For 10 point defects in crystals that contain strontium, the outward shift of the neighbours, gap between filled and empty levels and maximum shift of a host atom given below were calculated at the PBEsol level using the unnamed plane-wave code.

| crystal | crystal structure | defect | mean outward shift of neighbours (Å) | gap between filled and empty levels (eV) | max. shift of a host atom (Å) |
|---|---|---|---|---|---|
| SrGa2Te2Se2 | Cccm | Sr-on-Te antisite, cell of 28 atoms | -0.469 | 0.3 | 1.14 |
| SrTa2O6 | P4/mmm | Ta vacancy, cell of 35 atoms | -0.282 | 0.9 | 1.52 |
| SrCaAu4O8 | I-4 | O vacancy (site 2 of 2), cell of 27 atoms | -0.199 | 1.1 | 0.38 |
| SrLu2O4 | Cmcm | Lu-on-Sr antisite, cell of 28 atoms | -0.188 | 0.0 | 0.25 |
| Sr2Au2AsP | P-6m2 | Au vacancy (next to 3 As), cell of 23 atoms | -0.103 | 0.0 | 0.10 |
| Sr2ZrCu2Se5 | C2/m | Cu vacancy, cell of 29 atoms | -0.075 | 0.0 | 0.13 |
| Sr2ZnMoO6 | I4/m | O vacancy (6-fold site), cell of 29 atoms | 0.082 | 0.0 | 0.34 |
| Sr2HfTiO6 | I4/m | Ti vacancy, cell of 39 atoms | 0.083 | 0.0 | 0.15 |
| SrTiO3 | P6_3/mmc | Ti vacancy (site 1 of 2), cell of 29 atoms | 0.105 | 0.0 | 0.46 |
| SrTi2PbO6 | Pmm2 | O vacancy (site 1 of 4), cell of 39 atoms | 0.203 | 0.0 | 0.23 |

The maximum shift of a host atom ranges from 0.10 Å for the Au vacancy in Sr2Au2AsP to 1.52 Å for the Ta vacancy in SrTa2O6. The table shows a tendency for gap between filled and empty levels and maximum shift of a host atom to increase together: where the gap between filled and empty levels is larger, the maximum shift of a host atom is mostly larger. The tendency does not hold for the O vacancy in SrCaAu4O8 and the Sr-on-Te antisite in SrGa2Te2Se2. Although the O vacancy in SrCaAu4O8 has a larger gap between filled and empty levels (1.1 eV, against 0.3 eV for the Sr-on-Te antisite in SrGa2Te2Se2), its maximum shift of a host atom of 0.38 Å is smaller than the 1.14 Å of the Sr-on-Te antisite in SrGa2Te2Se2.